**Calculated isotopically pure lattice thermal conductivity at 300 K and longitudinal speed of sound of crystals with the rock-salt structure**

The isotopically pure lattice thermal conductivity at 300 K and longitudinal speed of sound shown below were not measured but calculated, with PET-MAD-S 1.6 in UPET, for 6 crystals with the rock-salt structure.

\begin{tabular}{lrr}
\hline
crystal & lattice thermal conductivity at 300 K, single isotopes (W/(m K)) & longitudinal speed of sound (km/s) \\
\hline
CaSe & 16 & 5.094 \\
LiF & 14 & 7.226 \\
NaF & 21 & 5.873 \\
CaTe & 9 & 4.208 \\
CaO & 27 & 7.931 \\
MgSe & 11 & 5.543 \\
\hline
\end{tabular}

As a rule of thumb for this table, a higher longitudinal speed of sound mostly comes with a higher isotopically pure lattice thermal conductivity at 300 K, even if not every pair of crystals follows it. An exception can be found in LiF and CaSe. With 7.226 km/s, LiF has a higher longitudinal speed of sound than CaSe with 5.094 km/s, yet its isotopically pure lattice thermal conductivity at 300 K (14 W/(m K)) is lower than the isotopically pure lattice thermal conductivity at 300 K of CaSe (16 W/(m K)). If we sort the table by isotopically pure lattice thermal conductivity at 300 K, CaO comes out on top with 27 W/(m K), and CaTe sits at the bottom with 9 W/(m K).